### Table of density and lattice parameter a for crystals of space group Pm-3m that contain gallium

The following data cover 6 crystals of space group Pm-3m that contain gallium. Their density and lattice parameter a were calculated with LDA, using CP2K. Mean atomic masses are taken from the formulae and do not come from the calculations.

| crystal | mean atomic mass (u) | density (g/cm³) | a (Å) |
|---|---|---|---|
| Cr3GaN | 47.94 | 7.6 | 3.75 |
| YGa6 | 72.46 | 4.3 | 5.79 |
| Cr3GaP | 51.34 | 5.8 | 4.19 |
| LaGa6 | 79.61 | 4.8 | 5.76 |
| CaGa6 | 65.49 | 3.8 | 5.85 |
| YGa3N4 | 44.26 | 6.8 | 4.43 |

The largest lattice parameter a in the table belongs to CaGa6, at 5.85 Å, and the smallest to Cr3GaN, at 3.75 Å. The densities and lattice parameters a broadly run in opposite directions: crystals with a higher density mostly show a smaller lattice parameter a. The tendency does not hold for YGa3N4 and Cr3GaP. Here the crystal with the higher density, YGa3N4 (6.8 g/cm³ against 5.8 g/cm³), has the larger lattice parameter a (4.43 Å against 4.19 Å).

Volumes from LDA tend to be a little smaller than measured, which makes the densities a little too high.